# Computed degree of spin polarisation near the Fermi level and net spin moment per atom of crystals that contain nickel

The table below lists 19 crystals that contain nickel with their degree of spin polarisation near the Fermi level and net spin moment per atom. All of these values come from PBEsol calculations run in VASP.

```
crystal                degree of spin polarisation (%)  net moment per atom (μB)
Al2Ni2Cu3Ag3 (Pm)                                11.33                       0.0
FeNiSb (half-Heusler)                            78.98                       1.1
Co2Ni3Pt3 (P4mm)                                 67.00                       0.9
Co2NiSn (P4/mmm)                                 77.04                       0.5
Fe5Co2Ni3 (P2/m)                                 40.43                       1.7
Ni7Pt (Fm-3m)                                    75.03                       0.6
NaNiO2 (R-3m)                                    99.53                       0.2
Co3NiSiPb (P3m1)                                 42.25                       0.3
Ni3Cu (Cmmm)                                     63.88                       0.3
Ni5Pt (C2/m)                                     75.01                       0.6
Ca2NiCuO6 (P4/mmm)                               54.27                       0.1
Mn2Ni3Cu3 (P4mm)                                 23.67                       1.1
Ni2Rh (CdI2 type)                                39.90                       0.6
NiPt2Rh (P3m1)                                   25.74                       0.5
FeCoNi3Pd3 (P-4m2)                               74.37                       1.0
Co2NiMo2 (I4/mmm)                                54.80                       0.5
CoNi2Cu4Pt (P4/mmm)                              64.44                       0.3
Fe5Co2Ni3 (P4/mmm)                               29.10                       1.7
Fe2Ni5Pt (Pmmm)                                  58.16                       1.2
```

The degree of spin polarisation near the Fermi level spans from 11.33 % for Al2Ni2Cu3Ag3 up to 99.53 % for NaNiO2. If you look for a relation between the net spin moment per atom and the degree of spin polarisation near the Fermi level here, you won't find a clear one.